# Calculated maximum zone-centre phonon frequency without LO shift and formation energy of crystals that contain molybdenum

The table below lists the maximum zone-centre phonon frequency without LO shift and formation energy of 8 crystals that contain molybdenum. All values were calculated with MACE-MPA-0 in MACE 0.3.16.

| crystal | max. phonon at Γ, no LO shift (cm⁻¹) | formation energy (eV/atom) |
|---|---|---|
| TaNbMoC3 (I4mm) | 600.4 | -0.383 |
| Hf2Mo3N5 (I4/mmm) | 580.3 | -0.876 |
| TaIr2MoSi2 (Pmn2_1) | 374.9 | -0.681 |
| VAlMoGe3 (Cm) | 306.1 | -0.194 |
| Fe3MoGe4 (R3) | 241.0 | -0.068 |
| TaNbMnMo3 (R3m) | 225.6 | -0.008 |
| BaMoSb2 (I4/mmm) | 164.7 | -0.279 |
| RuMo (Pmma) | 146.1 | 0.027 |

The highest formation energy in the table belongs to RuMo (0.027 eV/atom), and the lowest belongs to Hf2Mo3N5 (-0.876 eV/atom). In most cases, a higher maximum zone-centre phonon frequency without LO shift goes together with a lower formation energy. Compare Fe3MoGe4 and BaMoSb2: the maximum zone-centre phonon frequency without LO shift is higher for Fe3MoGe4 (241.0 cm⁻¹ as opposed to 164.7 cm⁻¹), yet the formation energy of Fe3MoGe4 is higher, at -0.068 eV/atom against -0.279 eV/atom.